This report covers 9 crystals of space group R3m. Their shear modulus and Debye temperature were obtained from MACE-MPA-0 calculations carried out with MACE 0.3.16. Calculations of this kind do not tell us whether all of these crystals can actually be made. Some of them exist only on paper.

```
crystal     shear modulus (GPa)  elastic Debye temperature (K)
ZrHf4C4N                 194.12                         582.31
YScIn2N4                  92.85                         525.07
GaInO3                    66.84                         469.08
Co2NiPt                   97.83                         403.43
Cu4GeP10                  32.60                         362.00
YSc2Al2As5                36.55                         331.37
Zn2CdCu2O5                24.49                         295.59
In5AsP4                   26.67                         263.68
CdPbTeSe                  14.89                         153.05
```

ZrHf4C4N has the highest Debye temperature in the table, at 582.31 K, and CdPbTeSe has the lowest Debye temperature, at 153.05 K. If you compare two crystals from the table, the one with the higher Debye temperature usually also has the higher shear modulus. The tendency does not hold for YScIn2N4 and Co2NiPt. The Debye temperature of YScIn2N4 is higher, 525.07 K compared with 403.43 K, but its shear modulus, 92.85 GPa, is lower than that of Co2NiPt, 97.83 GPa.